The density and volume per atom below were calculated for 10 crystals of space group Pa-3 with AM05, using SIESTA 5.4.2. The column of mean atomic mass follows directly from each formula.

\begin{tabular}{lrrr}
\hline
crystal & density (g/cm³) & volume per atom (Å³) & mean atomic mass (u) \\
\hline
ZnO2 & 5.6 & 9.676 & 32.46 \\
MnS2 & 4.9 & 13.452 & 39.69 \\
FeS2 & 5.3 & 12.636 & 39.99 \\
NiS2 & 4.8 & 14.072 & 40.94 \\
AlAs & 4.0 & 21.296 & 50.95 \\
RuS2 & 6.3 & 14.576 & 55.06 \\
AlSb & 4.6 & 26.824 & 74.37 \\
NbAs2 & 6.4 & 20.932 & 80.92 \\
RuSe2 & 8.1 & 17.630 & 86.34 \\
RuTe2 & 9.0 & 21.966 & 118.76 \\
\hline
\end{tabular}

Of all entries, AlSb has the largest volume per atom (26.824 Å³) and ZnO2 the smallest (9.676 Å³). Crystals with a larger volume per atom mostly have a higher mean atomic mass as well. Compare AlAs with RuSe2. With 21.296 Å³, AlAs has the larger volume per atom (against 17.630 Å³), yet its mean atomic mass of 50.95 u is lower than the 86.34 u of RuSe2. The 4 crystals that contain sulfur have a mean volume per atom of 13.684 Å³. The others average 19.721 Å³. In the series RuS2 14.576 Å³, RuSe2 17.630 Å³, RuTe2 21.966 Å³, one element moves down its group and the volume per atom rises at each step.